Calculated maximum atomic spin moment and volume per atom of crystals that contain fluorine

Below are 15 crystals that contain fluorine with their maximum atomic spin moment and volume per atom, calculated with PBE using GPAW.

| crystal | structure | max. spin moment of an atom (μB) | volume per atom (Å³) |
|---|---|---|---|
| Cs2CuF4 | I4/mmm | 0.71 | 19.977 |
| RbKMnF4 | I4mm | 4.46 | 18.008 |
| Cs2ZrCu3F12 | R-3m | 0.73 | 17.831 |
| ZrNiF6 | Fm-3m | 1.75 | 16.371 |
| KNaNiF4 | I4mm | 1.61 | 14.499 |
| VWCl2F6 | Fm-3m | 2.50 | 14.315 |
| NaMnF4 | P2_1/c | 3.64 | 13.659 |
| MnF2 | P4_2/mnm | 4.44 | 13.606 |
| TiVCl2F6 | Fm-3m | 2.06 | 13.139 |
| Al2FeF9 | P-3m1 | 4.19 | 13.137 |
| AlGaFe2F10 | C2/m | 3.56 | 12.916 |
| InCuF4 | R-3m | 0.12 | 12.889 |
| AlFeF5 | Immm | 3.57 | 12.360 |
| ZnCo3F8 | P2/m | 2.64 | 12.079 |
| GaCuF4 | R-3m | 0.11 | 11.441 |

Cs2CuF4 has the largest volume per atom in the table, at 19.977 Å³. GaCuF4 has the smallest volume per atom, at 11.441 Å³. In this set, the volume per atom and the maximum atomic spin moment seem to vary independently of each other. AlGaFe2F10 and InCuF4 have nearly the same volume per atom (12.916 Å³ and 12.889 Å³) but clearly different maximum atomic spin moment (3.56 μB and 0.12 μB).